## Effective hole mass, formation energy, mean nearest-neighbour distance and minimum optical phonon frequency computed for a set of crystals of two elements

Each of the 9 crystals of two elements in the table was calculated with rev-vdW-DF2 in Quantum ESPRESSO 7.5, and the table gives the resulting effective hole mass, formation energy, mean nearest-neighbour distance and minimum optical phonon frequency.

| crystal | structure | hole mass (mₑ) | formation energy (eV/atom) | mean nearest-neighbour distance (Å) | min. optical phonon at Γ (cm⁻¹) |
|---|---|---|---|---|---|
| SnS | Cmcm | 0.1 | −0.590 | 2.602 | −71 |
| WSe2 | P6_3/mmc | 0.9 | −0.554 | 2.544 | 22 |
| HfS2 | CdI2 type | 0.7 | −1.726 | 2.542 | 149 |
| MoSe2 | R3m | 1.0 | −0.682 | 2.537 | 165 |
| BeCl2 | Ibam | 2.9 | −1.595 | 2.036 | 77 |
| Si3H | P-3m1 | 0.3 | 0.040 | 1.934 | 75 |
| BP | P6_3/mmc | 0.3 | −0.019 | 1.856 | 44 |
| BN | R3m | 0.9 | −1.353 | 1.450 | 739 |
| BN | Fmm2 | 0.9 | −1.363 | 1.450 | 743 |

As a rule, though not without exceptions, the mean nearest-neighbour distance is smaller for crystals whose minimum optical phonon frequency is higher. The tendency does not hold for HfS2 and BP. Although the minimum optical phonon frequency of HfS2 is higher (149 cm⁻¹ compared with 44 cm⁻¹), its mean nearest-neighbour distance of 2.542 Å is larger than the 1.856 Å of BP. Of all the entries, BN (Fmm2) reaches the highest minimum optical phonon frequency and SnS the lowest, with 743 cm⁻¹ and −71 cm⁻¹ respectively. The 3 crystals that contain boron have a mean minimum optical phonon frequency of 509 cm⁻¹, compared with 70 cm⁻¹ for the others. Imaginary phonon frequencies are written as negative numbers in the following table, and any structure with such a frequency is not stable in the form considered.